## Band gap, lattice parameter a and density of crystals of space group Pm-3m that contain tellurium

Here the band gap, lattice parameter a and density of 7 crystals of space group Pm-3m that contain tellurium are shown. Each value was calculated in CP2K, with optB88-vdW as the method.

```
crystal,band gap (eV),a (Å),density (g/cm³)
Cd4Te3S,0.00,6.03,6.6
La4P3Te,0.00,6.18,5.4
Ca4Te3S,1.75,6.22,4.0
La4PTe3,0.00,6.41,6.1
Sr4Te3S,2.04,6.54,4.5
SnPb3Te4,0.35,6.60,7.2
Ba4Te3S,1.65,6.92,4.8
```

The series Ca4Te3S 1.75 eV, Sr4Te3S 2.04 eV, Ba4Te3S 1.65 eV shows that moving one element down its group of the periodic table does not always shift the band gap the same way. When the crystals are compared in pairs, the one with the larger band gap usually has the lower density. An exception to this tendency is formed by SnPb3Te4 and La4P3Te. The band gap of SnPb3Te4 is larger (0.35 eV against 0.00 eV), yet its density (7.2 g/cm³) is higher than that of La4P3Te (5.4 g/cm³). For the 4 crystals that contain sulfur, the band gap averages 1.36 eV. The remaining crystals average 0.12 eV.